The table below lists surface energy and mean nearest-neighbour distance for 7 films with (001) faces. All values were calculated at the PET-OMat-S level with UPET.

```
crystal      crystal structure    film  surface energy (J/m²)  mean nearest-neighbour distance (Å)
PbTe(001)            rock salt  13.1 Å                  0.102                               3.0832
Li(001)                    fcc   4.3 Å                  0.446                               3.0228
AlNi(001)                 Pmmn   5.1 Å                  1.148                               2.4096
Ga4Ni3(001)               C2/m   9.3 Å                  1.070                               2.3975
TiNiSi(001)               Pnma   3.5 Å                  2.180                               2.3551
CrSi(001)                P2_13   9.2 Å                  2.156                               2.3494
W2C(001)                  Pbcn  10.4 Å                  2.977                               2.0943
```

In this table the surface energy is highest for W2C(001) and lowest for PbTe(001), with values of 2.977 J/m² and 0.102 J/m². There is a tendency for the mean nearest-neighbour distance to be smaller in crystals whose surface energy is higher, with some exceptions. AlNi(001) and Ga4Ni3(001) do not follow this tendency. AlNi(001) has the higher surface energy (1.148 J/m² against 1.070 J/m²), but its mean nearest-neighbour distance (2.4096 Å) is larger than that of Ga4Ni3(001) (2.3975 Å).